Point defects in crystals that contain platinum: outward shift of the neighbours, maximum shift of a host atom and defect formation energy

Here we collect 15 point defects in crystals that contain platinum. For each one the table gives the outward shift of the neighbours, maximum shift of a host atom and defect formation energy, calculated with PET-OMAD-S using UPET.

\begin{tabular}{lrrrrr}
\hline
crystal & crystal structure & defect & mean outward shift of neighbours (Å) & max. shift of a host atom (Å) & defect formation energy (eV) \\
\hline
Pt7Sb & Fm-3m & Pt-on-Sb antisite, cell of 32 atoms & -0.013 & 0.01 & 0.406 \\
Cu3AgPt & R3m & Pt-on-Ag antisite, cell of 35 atoms & -0.013 & 0.04 & -0.195 \\
Ba2AuPtAs2 & P-6m2 & Au-on-Pt antisite, cell of 24 atoms & 0.079 & 0.08 & 0.060 \\
Al2Pt & antifluorite & Al-on-Pt antisite, cell of 48 atoms & 0.083 & 0.08 & 0.205 \\
CuPt7 & Fm-3m & Pt vacancy (next to 2 Cu and 10 Pt), cell of 31 atoms & -0.053 & 0.09 & 1.316 \\
Y2Pt2SiTe & R3m & Pt-on-Te antisite, cell of 24 atoms & 0.030 & 0.14 & 1.981 \\
PdPtSiGe & Pm & Si vacancy (next to 2 Pd and 4 Pt), cell of 31 atoms & 0.057 & 0.15 & 1.615 \\
Pt2TeS & – & S vacancy, sheet, cell of 35 atoms & 0.160 & 0.16 & 2.029 \\
AlPt & CsCl type & Al-on-Pt antisite, cell of 32 atoms & 0.087 & 0.16 & 3.613 \\
Pt2SiGe & Pmc2\_1 & Ge vacancy, cell of 31 atoms & -0.057 & 0.17 & 1.302 \\
Pt4SiGe3 & Pm & Pt vacancy (site 3 of 4), cell of 31 atoms & -0.081 & 0.25 & 1.613 \\
PtTeSe & P3m1 & Te-on-Pt antisite, cell of 27 atoms & 0.256 & 0.31 & 1.431 \\
BaPtP & P2\_13 & P vacancy, cell of 23 atoms & 0.336 & 0.34 & 2.750 \\
Pd5PtSi3 & Amm2 & Pt-on-Si antisite (next to 7 Pd and 2 Pt), cell of 36 atoms & 0.128 & 0.45 & 3.676 \\
PtSe2 & – & Pt vacancy, sheet, cell of 35 atoms & -0.147 & 0.59 & 2.264 \\
\hline
\end{tabular}

Among these crystals, the Pt vacancy in PtSe2 has the largest maximum shift of a host atom (0.59 Å) and the Pt-on-Sb antisite in Pt7Sb the smallest (0.01 Å). On the whole, a higher defect formation energy goes with a larger maximum shift of a host atom in this table. Expect some exceptions. Not every pair follows this. For the Pt-on-Te antisite in Y2Pt2SiTe the defect formation energy is 1.981 eV and the maximum shift of a host atom is 0.14 Å. For the Ge vacancy in Pt2SiGe they are 1.302 eV and 0.17 Å. So the higher defect formation energy here comes with the smaller maximum shift of a host atom. The defect formation energy of the Al-on-Pt antisite in AlPt (3.613 eV) is very close to that of the Pt-on-Si antisite in Pd5PtSi3 (3.676 eV). Their maximum shift of a host atom, 0.16 Å and 0.45 Å, is clearly different. The defect energies are for neutral defects, with atoms exchanged with the pure elements.